Using MACE with MACE-MPA-0, I calculated the defect formation energy, maximum shift of a host atom and outward shift of the neighbours of 9 point defects in crystals that contain antimony, and these are the values.

| crystal | crystal structure | defect | defect formation energy (eV) | max. shift of a host atom (Å) | mean outward shift of neighbours (Å) |
|---|---|---|---|---|---|
| CsSb2S4 | P-1 | Sb vacancy (site 2 of 2), cell of 27 atoms | 2.35 | 1.2 | 0.3 |
| CaSbAsO6 | P312 | O vacancy, cell of 26 atoms | 3.67 | 0.5 | 0.0 |
| GaSb | zinc blende | Ga vacancy, cell of 31 atoms | 1.05 | 0.3 | −0.3 |
| Bi3SbSe6 | – | Se vacancy (site 3 of 6), sheet, cell of 19 atoms | 1.85 | 0.3 | −0.1 |
| Al2SbAs | P-4m2 | Sb-on-As antisite, cell of 32 atoms | 0.60 | 0.2 | 0.2 |
| PtSb | NiAs type | Sb vacancy, cell of 31 atoms | 1.68 | 0.1 | 0.1 |
| AlGaIn2SbAs3 | Pm | As-on-In antisite (next to 2 As and 2 Sb), cell of 32 atoms | 0.98 | 0.1 | −0.1 |
| Al2Ga3InSb6 | Cm | In-on-Sb antisite (site 3 of 4), cell of 36 atoms | 1.08 | 0.0 | 0.0 |
| LuScNi2Sb2 | R3m | Sc-on-Lu antisite, cell of 24 atoms | −0.01 | 0.0 | 0.0 |

As a tendency, I see a larger maximum shift of a host atom in the crystals whose defect formation energy is higher. This does not hold for the In-on-Sb antisite in Al2Ga3InSb6 and the Sb-on-As antisite in Al2SbAs. With 1.08 eV against 0.60 eV, the In-on-Sb antisite in Al2Ga3InSb6 has the higher defect formation energy, yet its maximum shift of a host atom is smaller: 0.0 Å against 0.2 Å. Of all entries, the O vacancy in CaSbAsO6 shows the highest defect formation energy, at 3.67 eV, while the lowest defect formation energy belongs to the Sc-on-Lu antisite in LuScNi2Sb2, at −0.01 eV. Defect energies here are for neutral defects, with atoms exchanged with the pure elements.